Computed defect formation energy, outward shift of the neighbours and gap between filled and empty levels across sulfur vacancies

For 8 sulfur vacancies, the defect formation energy, outward shift of the neighbours and gap between filled and empty levels were calculated in the unnamed plane-wave code at the r2SCAN+D4 level and are listed below.

| crystal | crystal structure | defect | defect formation energy (eV) | mean outward shift of neighbours (Å) | gap between filled and empty levels (eV) |
|---|---|---|---|---|---|
| Al2S3 | R-3c | S vacancy, cell of 39 atoms | 4.38 | -0.188 | 2.361 |
| Zn4SeS3 | P-43m | S vacancy, cell of 31 atoms | 4.36 | -0.320 | 2.200 |
| Zn3HgS4 | Pm | S vacancy (site 3 of 4), +2% biaxial strain in the (010) plane, cell of 31 atoms | 4.37 | 0.028 | 1.665 |
| ZnCd5Se3S3 | P3m1 | S vacancy (site 1 of 3), cell of 47 atoms | 3.12 | -0.239 | 1.413 |
| KBiS2 | R-3m | S vacancy, cell of 27 atoms | 2.61 | -0.042 | 1.349 |
| Zn7Te4S3 | Imm2 | S vacancy (site 2 of 2), cell of 27 atoms | 3.84 | -0.037 | 1.178 |
| Ga3InS4 | P3m1 | S vacancy (site 3 of 4), cell of 31 atoms | 3.61 | -0.140 | 0.637 |
| In4Te2SeS | P3m1 | S vacancy, cell of 31 atoms | 3.07 | -0.184 | 0.355 |

At the top of the defect formation energy range sits the S vacancy in Al2S3 with 4.38 eV. At the bottom is the S vacancy in KBiS2 with 2.61 eV. Crystals with a larger gap between filled and empty levels mostly have a higher defect formation energy as well, though not in every case. Against the tendency, the S vacancy in ZnCd5Se3S3 shows a larger gap between filled and empty levels than the S vacancy in Zn7Te4S3 (1.413 eV vs. 1.178 eV), while its defect formation energy is lower (3.12 eV vs. 3.84 eV). Another departure from the trend involves the S vacancy in KBiS2 and the S vacancy in Ga3InS4. Although the gap between filled and empty levels of the S vacancy in KBiS2 is larger (1.349 eV versus 0.637 eV), its defect formation energy of 2.61 eV is lower than the value of 3.61 eV for the S vacancy in Ga3InS4.

The defects are neutral, and their energies are for atoms exchanged with the pure elements.